Crystals that contain lead: calculated volumes per atom

I calculated the volumes per atom of 10 crystals that contain lead with PBE in VASP and list the results in the table below. I list the mean atomic mass for reference. It follows from the chemical formula rather than from the calculations.

```json
[
  {"crystal": "PbH2", "structure": "CdI2 type", "mean atomic mass (u)": 69.7, "volume per atom (Å³)": 14.8},
  {"crystal": "PbF2", "structure": "R3m", "mean atomic mass (u)": 81.7, "volume per atom (Å³)": 18.0},
  {"crystal": "ScPbS4", "structure": "F-43m", "mean atomic mass (u)": 63.4, "volume per atom (Å³)": 19.8},
  {"crystal": "WPb", "structure": "rock salt", "mean atomic mass (u)": 195.5, "volume per atom (Å³)": 22.9},
  {"crystal": "Lu3PbF", "structure": "Pm-3m", "mean atomic mass (u)": 150.2, "volume per atom (Å³)": 23.0},
  {"crystal": "AgPbCl4", "structure": "P4/mmm", "mean atomic mass (u)": 76.1, "volume per atom (Å³)": 26.3},
  {"crystal": "PbS", "structure": "P1", "mean atomic mass (u)": 119.6, "volume per atom (Å³)": 27.2},
  {"crystal": "K4PbS3", "structure": "P4/mmm", "mean atomic mass (u)": 57.5, "volume per atom (Å³)": 35.9},
  {"crystal": "CsPbCl3", "structure": "P4mm", "mean atomic mass (u)": 89.3, "volume per atom (Å³)": 37.7},
  {"crystal": "K4CuPb", "structure": "F-43m", "mean atomic mass (u)": 71.2, "volume per atom (Å³)": 42.2}
]
```

No consistent trend links the mean atomic mass to the volume per atom among these crystals. K4CuPb shows the largest volume per atom in the table, 42.2 Å³, while PbH2 shows the smallest, 14.8 Å³.